Manganese-doped crystals: computed distance to the site's neighbours and gap between filled and empty levels

The following distance to the site's neighbours and gap between filled and empty levels of 7 manganese-doped crystals were calculated with the unnamed code at the HSE06 level.

```
crystal  crystal structure                      defect  mean distance to neighbours (Å)  gap between filled and empty levels (eV)
Al2Ru                 Fddd  Mn-doped, cell of 48 atoms                             2.59                                     0.000
B                     R-3m  Mn-doped, cell of 48 atoms                             2.07                                     1.419
AlN               wurtzite  Mn-doped, cell of 72 atoms                             1.96                                     1.833
ScVO4               I4_1/a  Mn-doped, cell of 24 atoms                             1.69                                     3.180
ZrO2                P2_1/c  Mn-doped, cell of 24 atoms                             2.09                                     3.326
Mg2PN3              Cmc2_1  Mn-doped, cell of 48 atoms                             2.13                                     4.356
CaF2              fluorite  Mn-doped, cell of 24 atoms                             2.30                                     6.981
```

In this set, distances to the site's neighbours and gaps between filled and empty levels vary without any clear connection. Among these crystals, the largest gap between filled and empty levels belongs to Mn-doped CaF2 and the smallest gap between filled and empty levels to Mn-doped Al2Ru.